# Crystals that contain tellurium: band gaps

In GPAW, with PW91, the band gaps were calculated for 7 crystals that contain tellurium, and the table reports the results. All calculations start from structures previously relaxed with PBEsol. Unlike the other columns, the mean atomic mass comes from the formula rather than from the calculations.

| crystal | band gap (eV) | mean atomic mass (u) |
|---|---|---|
| SiTe2O6 (P2_1/c) | 3.436 | 42.14 |
| AlCuTe2 (I-42d) | 1.192 | 86.43 |
| Mg2Zn2Te3Se (R3m) | 0.701 | 80.14 |
| Sc4Te3Se3 (C2) | 0.690 | 79.95 |
| MgPbTeSe (R3m) | 0.464 | 109.52 |
| Pb2TeSe (R-3m) | 0.452 | 155.24 |
| Zn2Hg2Te3S (Pm) | 0.000 | 118.35 |

Among these crystals, SiTe2O6 has the largest band gap, at 3.436 eV, while Zn2Hg2Te3S has the smallest, at 0.000 eV. Crystals with a larger band gap mostly have a lower mean atomic mass. Compare AlCuTe2 and Sc4Te3Se3. Although the band gap of AlCuTe2 is larger (1.192 eV against 0.690 eV), its mean atomic mass (86.43 u) is higher than the 79.95 u of Sc4Te3Se3. On average, the band gap is 0.577 eV for the 4 crystals that contain selenium and 1.543 eV for the rest. Measured band gaps are usually larger than those calculated with PW91. Whether every one of these crystals can actually be made is not something these calculations can show. Some of them exist only on paper.